# Results for crystals that contain platinum, Fermi velocity and volume per atom

Here are calculated values for 8 crystals that contain platinum, covering Fermi velocity and volume per atom, obtained with AM05 using Quantum ESPRESSO 7.5.

```
crystal               mean Fermi velocity (×10⁵ m/s)  volume per atom (Å³)
Al2Pt (antifluorite)                           9.952                 17.07
PtSn2 (fluorite)                               9.074                 22.31
Al2CuPt (P-3m1)                                8.631                 15.79
Ag3Pt (Cu3Au type)                             8.183                 16.09
ZnPt3 (Cu3Au type)                             4.518                 14.45
MnPt3 (Cu3Au type)                             4.041                 14.41
InPt3 (Cu3Au type)                             3.899                 15.85
FePt3 (Cu3Au type)                             3.180                 14.25
```

Looking at the volume per atom, the extremes are PtSn2 at 22.31 Å³ and FePt3 at 14.25 Å³. Crystals with a larger volume per atom tend to have a higher Fermi velocity as well, though the trend is not strict. This does not hold for InPt3 and ZnPt3: the volume per atom of InPt3 is larger (15.85 Å³ compared with 14.45 Å³), but its Fermi velocity is lower, 3.899 ×10⁵ m/s against 4.518 ×10⁵ m/s. Al2CuPt and InPt3 are close in volume per atom (15.79 Å³ compared with 15.85 Å³) while their Fermi velocity values, 8.631 ×10⁵ m/s and 3.899 ×10⁵ m/s, are well apart.